## Films with (010) faces compared by density of states near the Fermi level, work function and surface energy

For 16 films with (010) faces we tabulate the density of states near the Fermi level, work function and surface energy. These are computed results, obtained with PBEsol using the unnamed plane-wave code.

| crystal | crystal structure | film | DOS within 0.2 eV of the Fermi level (states/eV per atom) | work function (eV) | surface energy (J/m²) |
|---|---|---|---|---|---|
| Mn2Fe3(010) | Fmmm | 7.8 Å | 1.39 | 4.96 | 3.1 |
| NiCu2Pt(010) | C2/m | 5.3 Å | 1.35 | 4.92 | 2.3 |
| RhIr3(010) | C2/m | 4.1 Å | 1.73 | 4.86 | 3.2 |
| TaW(010) | P2/m | 20.4 Å | 0.80 | 4.82 | 3.1 |
| Fe3NiPdPt(010) | Amm2 | 7.4 Å | 0.91 | 4.82 | 2.5 |
| In2AuSb3(010) | Imm2 | 20.9 Å | 0.52 | 4.73 | 0.4 |
| TiPdSi2(010) | Pmc2_1 | 14.3 Å | 0.59 | 4.72 | 1.6 |
| Ta2Mo2AsP3(010) | Cm | 8.3 Å | 0.60 | 4.70 | 2.6 |
| Fe2Ni(010) | Immm | 8.4 Å | 0.99 | 4.54 | 2.7 |
| NiSb2(010) | Pnnm | 15.7 Å | 0.48 | 4.51 | 1.0 |
| W2C(010) | Pbcn | 9.1 Å | 0.55 | 4.50 | 3.5 |
| Hf2TiC3(010) | Cmmm | 13.5 Å | 0.16 | 4.29 | 1.9 |
| Al3Cu2(010) | C2/m | 13.1 Å | 0.34 | 4.14 | 1.2 |
| MnCrAs2(010) | Pmc2_1 | 12.2 Å | 0.70 | 3.86 | 2.3 |
| Zr4CN3(010) | C2/m | 8.0 Å | 0.57 | 3.58 | 2.9 |
| Zr2HfN3(010) | C2/m | 9.6 Å | 0.34 | 3.07 | 2.9 |

Of the crystals listed, Mn2Fe3(010) has the largest work function (4.96 eV) and Zr2HfN3(010) the smallest (3.07 eV). As a general trend, a crystal with a higher density of states near the Fermi level tends to have a larger work function too. One case running against this is MnCrAs2(010), whose density of states near the Fermi level (0.70 states/eV per atom) exceeds that of In2AuSb3(010) (0.52 states/eV per atom) while its work function (3.86 eV) is smaller than that of In2AuSb3(010) (4.73 eV).